Effective electron mass, effective hole mass and band gap calculated for crystals that contain germanium

For 8 crystals that contain germanium, the effective electron mass, effective hole mass and band gap were calculated with GLLB-SC using GPAW, and the results are collected in the table. Before these calculations, the structures were relaxed with r2SCAN. The mean atomic mass was derived from the formula of each crystal rather than calculated.

| crystal | structure | electron mass (mₑ) | hole mass (mₑ) | band gap (eV) | mean atomic mass (u) |
|---|---|---|---|---|---|
| Si8Ge3Sn | C2 | 0.28 | 0.21 | 0.81 | 46.77 |
| Zn2GeSnO6 | R3 | 0.26 | 2.68 | 3.83 | 41.81 |
| GeSnS4 | I-4 | 0.45 | 0.75 | 3.84 | 53.26 |
| Si2Ge3Sn | Imm2 | 0.27 | 0.11 | 0.53 | 65.46 |
| K2Hg3Ge2S8 | C2 | 0.44 | 0.95 | 2.71 | 72.11 |
| Si10GeSn | Cm | 0.27 | 0.23 | 0.85 | 39.35 |
| MgGeSnS3 | P3m1 | 0.34 | 0.26 | 0.71 | 51.97 |
| CaGe6N8 | Imm2 | 0.72 | 1.79 | 4.89 | 39.19 |

- The effective hole mass and the band gap mostly rose together: crystals with a larger effective hole mass generally showed a larger band gap.
- Comparing Zn2GeSnO6 with GeSnS4 went against the tendency: the effective hole mass of Zn2GeSnO6 was larger (2.68 mₑ against 0.75 mₑ), yet its band gap was smaller (3.83 eV against 3.84 eV).
- Splitting the table gave a mean band gap of 0.73 eV for the 3 crystals that contain silicon and of 3.20 eV for the rest.